Calculated density and mean nearest-neighbour distance for crystals of space group Immm

Calculations with PET-OMAD-S in UPET give the density and mean nearest-neighbour distance shown here. The set holds 9 crystals of space group Immm. Mean atomic mass needs no calculation. The formula alone gives it.

```
crystal   density (g/cm³)  mean atomic mass (u)  mean nearest-neighbour distance (Å)
Au8S                16.28                178.65                                2.483
Sr2CdPt2             9.33                135.56                                2.889
MgHg2Se3             8.28                110.40                                2.765
Nb3B4                7.41                 45.99                                2.064
MgCd2Se3             6.19                 81.01                                2.768
Ti4NbN5              6.17                 35.44                                2.104
HfTi3O8              5.75                 37.51                                1.955
MgZn2Se3             5.71                 65.33                                2.634
Y2AlSi2              4.37                 52.19                                2.665
```

- Compare the two ends. Sr2CdPt2 shows the largest mean nearest-neighbour distance, 2.889 Å. HfTi3O8 shows the smallest mean nearest-neighbour distance, 1.955 Å.
- Crystals with a higher mean atomic mass mostly have a larger mean nearest-neighbour distance as well. The trend is not strict.
- Take Au8S and MgCd2Se3. Au8S has the higher mean atomic mass, 178.65 u against 81.01 u. But its mean nearest-neighbour distance is smaller, 2.483 Å against 2.768 Å.